This table holds calculated maximum atomic spin moment and density of states near the Fermi level for 14 crystals that contain cobalt. The method is PBE+D2, the program Quantum ESPRESSO 7.5. These calculations use structures previously relaxed with PBEsol. The mean atomic mass is not a calculated result but follows from the formula.

| crystal | mean atomic mass (u) | max. spin moment of an atom (μB) | DOS within 0.2 eV of the Fermi level (states/eV per atom) |
|---|---|---|---|
| CoRu7 (Im-3m) | 95.8 | 0.00 | 2.19 |
| CoAg2 (CdI2 type) | 91.6 | 1.83 | 0.89 |
| CoRh (R-3m) | 80.9 | 1.90 | 1.40 |
| FeCoNiPd (Pmmm) | 70.0 | 2.91 | 0.72 |
| CoNi2Ru (R-3m) | 69.3 | 1.79 | 1.34 |
| CoCu2 (CdI2 type) | 62.0 | 1.61 | 0.76 |
| CoNi2Cu (R3m) | 60.0 | 1.73 | 1.00 |
| FeCoNi2 (R-3m) | 58.0 | 2.47 | 1.00 |
| FeCo2 (P-3m1) | 57.9 | 2.42 | 0.98 |
| FeCoNi (P3m1) | 57.8 | 2.43 | 1.19 |
| FeCo (CsCl type) | 57.4 | 2.76 | 0.68 |
| Co8GeN (P-42m) | 55.8 | 1.32 | 1.04 |
| Co8SiN (P-42m) | 51.4 | 1.26 | 0.99 |
| CaCo2P2 (I4/mmm) | 44.0 | 0.54 | 0.57 |

Of all entries, FeCoNiPd has the largest maximum atomic spin moment (2.91 μB) and CoRu7 the smallest (0.00 μB). Across this table, density of states near the Fermi level and maximum atomic spin moment are not clearly related. The mean maximum atomic spin moment is 2.60 μB among the 5 crystals that contain iron and 1.33 μB among the rest.